**Longitudinal speed of sound, elastic constant C12 and volume per atom of crystals of three elements**

The longitudinal speed of sound, elastic constant C12 and volume per atom in this table came from PET-MAD-S 1.6 calculations run in UPET, one for each of the 13 crystals of three elements.

```
crystal       structure  longitudinal speed of sound (km/s)  C12 (GPa)  volume per atom (Å³)
HfPtSi     half-Heusler                                 4.7        138                 18.59
WSi3C4             P3m1                                 8.2        131                 10.88
In5BN6             P31m                                 6.2        127                 13.39
Hf3CdN4           Pm-3m                                 5.9        114                 11.89
YAlN2              P3m1                                 6.8         90                 14.32
La3Pt3As4         I-43d                                 3.8         66                 22.15
Zn5Cd2Se7           R3m                                 4.0         41                 24.40
CdHg3Te4          P-43m                                 2.6         36                 35.47
SrWO4          I4_1/amd                                 4.3         28                 16.93
In2SnF6           Fm-3m                                 2.7         20                 18.04
Na6BiAs           P-6m2                                 3.3         19                 27.75
Rb5CuSe3          P-62m                                 2.5         16                 40.07
La2BiTe        I4_1/amd                                 3.3         14                 35.45
```

When we lined up longitudinal speed of sound against volume per atom, the crystals with a higher longitudinal speed of sound mostly had a smaller volume per atom, though not in every case. An exception we marked was Zn5Cd2Se7. Its longitudinal speed of sound of 4.0 km/s was higher than the 2.7 km/s of In2SnF6, but its volume per atom of 24.40 Å³ came out larger than the 18.04 Å³ of In2SnF6. Another case like that was YAlN2 versus Hf3CdN4. The longitudinal speed of sound of YAlN2 came out at 6.8 km/s and that of Hf3CdN4 at 5.9 km/s, so YAlN2 was ahead there, but the volume per atom of YAlN2 was larger at 14.32 Å³, compared with 11.89 Å³ for Hf3CdN4. We grouped together the 3 crystals that contain nitrogen. Their longitudinal speed of sound averaged 6.3 km/s, while the other crystals averaged 3.9 km/s. WSi3C4 stood out with the highest longitudinal speed of sound of the set, 8.2 km/s, and Rb5CuSe3 with the lowest longitudinal speed of sound, 2.5 km/s.